# Table of volume per atom and density for crystals of two elements

Calculations with PBE in the unnamed code give the volume per atom and density of the 6 crystals of two elements listed below. No calculation enters the mean atomic mass, which is fixed by the formula of each crystal.

| crystal | volume per atom (Å³) | mean atomic mass (u) | density (g/cm³) |
|---|---|---|---|
| Ge6N (F-43m) | 26.02 | 64.3 | 4.1 |
| Mo2Sb (Pn-3m) | 31.59 | 104.6 | 5.5 |
| SnO2 (Immm) | 11.34 | 50.2 | 7.4 |
| TlB (P6_3/mmc) | 20.23 | 107.6 | 8.8 |
| Hf5S3 (Pm-3m) | 19.74 | 123.6 | 10.4 |
| W3B (Cu3Au type) | 14.01 | 140.6 | 16.7 |

The highest density belongs to W3B (16.7 g/cm³), the lowest density to Ge6N (4.1 g/cm³). In general, the mean atomic mass is higher where the density is higher, though not in every case.

SnO2 and Ge6N go against the tendency. With 7.4 g/cm³ against 4.1 g/cm³, the density of SnO2 is higher, while its mean atomic mass, 50.2 u, is lower than that of Ge6N, 64.3 u. Volume per atom: 26.02 Å³ for Ge6N, 11.34 Å³ for SnO2. This explains why Ge6N is less dense than SnO2 even with the heavier atoms, because density is mass per atom divided by volume per atom.